# Crystals of three elements: calculated Poisson's ratio and birefringence

For 6 crystals of three elements I computed the Poisson's ratio and birefringence with r2SCAN. The calculations were carried out in the unnamed plane-wave code, and the table summarizes the results.

| crystal | Poisson's ratio | birefringence, extraordinary less ordinary index |
|---|---|---|
| Mg3ZnSe4 (P-43m) | 0.334 | 0.00 |
| GaCuO2 (R-3m) | 0.331 | -0.31 |
| ThRb2F6 (P-62m) | 0.312 | 0.03 |
| ThK2F6 (P-62m) | 0.308 | 0.04 |
| AlGaO3 (R3c) | 0.270 | -0.03 |
| MgGeO3 (R-3) | 0.259 | -0.08 |

The Poisson's ratio ranges from 0.259 for MgGeO3 to 0.334 for Mg3ZnSe4. I see no systematic connection between the birefringence and the Poisson's ratio in these data.